**Calculated change in volume per atom, distance to the site's neighbours, maximum atomic spin moment and maximum gap near the Fermi level of scandium-doped crystals that contain oxygen**

For 9 scandium-doped crystals that contain oxygen, the change in volume per atom, distance to the site's neighbours, maximum atomic spin moment and maximum gap near the Fermi level come from calculations with PBEsol in VASP. The table collects them.

| crystal | crystal structure | defect | change in volume (%) | mean distance to neighbours (Å) | max. spin moment of an atom (μB) | max. gap near the Fermi level (eV) |
|---|---|---|---|---|---|---|
| CaMoO4 | I4_1/a | Sc-doped, cell of 48 atoms | -2.73 | 2.258 | 0.28 | 3.078 |
| AlFeBi2O6 | R3 | Sc-doped, cell of 40 atoms | 1.21 | 2.086 | 3.94 | 0.824 |
| MgTiB2O6 | R-3 | Sc-doped, cell of 40 atoms | 1.91 | 2.091 | 0.06 | 2.811 |
| CuCrO2 | C2/m | Sc-doped, cell of 32 atoms | 2.48 | 2.083 | 2.69 | 1.163 |
| CaTiSiO5 | C2/c | Sc-doped, cell of 32 atoms | -1.44 | 2.279 | 0.24 | 3.174 |
| CaH2CClO3 | C2/m | Sc-doped, cell of 32 atoms | -3.59 | 2.280 | 0.13 | 3.040 |
| HfTiO4 | Pmc2_1 | Sc-doped, cell of 24 atoms | 3.73 | 2.036 | 0.16 | 3.013 |
| SnSO | P2_13 | Sc-doped, cell of 24 atoms | -0.85 | 2.087 | 0.07 | 0.567 |
| CeZr3O8 | Amm2 | Sc-doped, cell of 24 atoms | -0.27 | 2.250 | 0.18 | 1.817 |

Sc-doped HfTiO4 has the largest change in volume per atom in the table, 3.73 %. Sc-doped CaH2CClO3 has the smallest, -3.59 %. The distance to the site's neighbours and the change in volume per atom tend to move in opposite directions. A larger distance to the site's neighbours usually comes with a smaller change in volume per atom. An exception to the trend: Sc-doped MgTiB2O6 has a larger distance to the site's neighbours than Sc-doped AlFeBi2O6 (2.091 Å against 2.086 Å), but a larger change in volume per atom (1.91 % against 1.21 %). The distance to the site's neighbours of Sc-doped CuCrO2 is 2.083 Å, close to the 2.087 Å of Sc-doped SnSO. The change in volume per atom, however, is 2.48 % for Sc-doped CuCrO2 and -0.85 % for Sc-doped SnSO.